### Densities of states near the Fermi level across crystals that contain tungsten

For 11 crystals that contain tungsten, the table gives the densities of states near the Fermi level as calculated with RPBE in VASP. Relaxation of the structures was done earlier with PBE, not with the method used here. The mean atomic mass is not a calculated result but follows from the formula.

| crystal | structure | DOS within 0.2 eV of the Fermi level (states/eV per atom) | mean atomic mass (u) |
|---|---|---|---|
| TaW | Cmmm | 0.8 | 182.4 |
| NbW2 | Cmmm | 0.5 | 153.5 |
| Hf3Ga2W3 | R32 | 1.0 | 153.3 |
| Ru2W | cubic Laves | 1.3 | 128.7 |
| WMoN | P2/m | 0.6 | 97.9 |
| HfW3C4 | P-43m | 0.5 | 97.3 |
| ZrWS2 | Pmm2 | 0.5 | 84.8 |
| WMoN2 | P-6m2 | 0.6 | 77.0 |
| VW2Si6 | Fmmm | 0.3 | 65.2 |
| TiWN2 | P-3m1 | 0.2 | 64.9 |
| CrWB8 | C2/m | 0.1 | 32.2 |

- At 1.3 states/eV per atom, the density of states near the Fermi level of Ru2W is the highest in the table. At 0.1 states/eV per atom, that of CrWB8 is the lowest.
- In most cases, a crystal with a higher mean atomic mass also has a higher density of states near the Fermi level.
- Compare NbW2 and WMoN: the mean atomic mass of NbW2 is higher (153.5 u against 97.9 u), but its density of states near the Fermi level is lower (0.5 states/eV per atom against 0.6 states/eV per atom).
- NbW2 (153.5 u) and Hf3Ga2W3 (153.3 u) hardly differ in mean atomic mass, but their density of states near the Fermi level is 0.5 states/eV per atom and 1.0 states/eV per atom.